For 7 films with (11-20) faces that contain arsenic, I give the ionisation energy and band gap below. These are calculated values, obtained with r2SCAN as implemented in GPAW.

```
crystal           crystal structure    film  ionisation energy (eV)  band gap (eV)
SrAl2GaAs(11-20)               P3m1   4.2 Å                   4.013          0.901
Tl3AsSe3(11-20)                 R3m   4.9 Å                   4.655          2.052
NaBeAs(11-20)              P6_3/mmc   9.6 Å                   4.768          1.944
Ga2SbAs(11-20)                 P3m1   6.3 Å                   5.266          0.727
AlGaInAs3(11-20)               P3m1   4.1 Å                   5.624          2.060
AlAs(11-20)                wurtzite  10.0 Å                   5.728          1.989
PdAs2O6(11-20)                P-31m   7.3 Å                   6.773          0.382
```

Across this table, knowing the ionisation energy says little about the band gap. Of all entries, PdAs2O6(11-20) shows the highest ionisation energy, 6.773 eV. At the other end is SrAl2GaAs(11-20), with 4.013 eV.